## Volume per atom, density of states near the Fermi level and density in crystals of four elements, computed values

Below are 9 crystals of four elements. We calculated their volume per atom, density of states near the Fermi level and density with PBEsol, using Quantum ESPRESSO. The column with mean atomic mass is not a result of the calculations. It follows directly from the formula.

```
crystal     structure  volume per atom (Å³)  DOS within 0.2 eV of the Fermi level (states/eV per atom)  mean atomic mass (u)  density (g/cm³)
AuHgPbAs2          Cm                23.627                                                       0.33                   151             10.6
La2TiAlSe6      Fm-3m                23.244                                                       0.58                    83              5.9
MgHfCu2S4       P-3m1                20.030                                                       0.44                    57              4.7
Hf6AlBSb          P-6                18.872                                                       0.47                   137             12.0
TaWMoP3          Amm2                14.597                                                       0.42                    92             10.5
ZrTi2CoSi4       Pmm2                14.537                                                       0.55                    45              5.1
BaSc2FeO6         R-3                13.010                                                       0.55                    38              4.8
AlBPN              Cm                11.829                                                       0.13                    21              2.9
HfTi2CN2         Imm2                10.294                                                       0.36                    52              8.4
```

The density of states near the Fermi level does not tell you much about the volume per atom here. We see no clear trend.